Below are the calculated formation energy and volume per atom of 10 crystals that contain arsenic. All values come from PET-MAD-S 1.6+D3(BJ) calculations in UPET 0.3.1.

| crystal | structure | formation energy (eV/atom) | volume per atom (Å³) |
|---|---|---|---|
| Al4AsP3 | Amm2 | −0.682 | 20.80 |
| Al4In3As2P5 | Cm | −0.528 | 22.92 |
| Al2InAs3 | I-4m2 | −0.508 | 24.27 |
| Ga2AsP | Pmc2_1 | −0.463 | 21.17 |
| Ga6SbAsP4 | Pm | −0.416 | 21.59 |
| AlGaIn4As6 | Cm | −0.410 | 26.03 |
| Ga3CuAsPTe2 | I2_12_12_1 | −0.383 | 23.90 |
| Ga2In2SbAs2P | C2 | −0.337 | 25.78 |
| Ga6In6Sb9As2P | P1 | −0.236 | 29.46 |
| BiAs3Te5Se | Cm | −0.061 | 29.47 |

In general, the formation energy is higher where the volume per atom is larger. The tendency fails for Al4In3As2P5 and Ga2AsP. Although Al4In3As2P5 has the larger volume per atom, 22.92 Å³ against 21.17 Å³, its formation energy of −0.528 eV/atom is lower than the −0.463 eV/atom of Ga2AsP. A mean volume per atom of 23.66 Å³ is found for the 7 crystals that contain phosphorus, against 26.59 Å³ for the remaining ones. Of the crystals listed, BiAs3Te5Se has the largest volume per atom (29.47 Å³) and Al4AsP3 the smallest (20.80 Å³).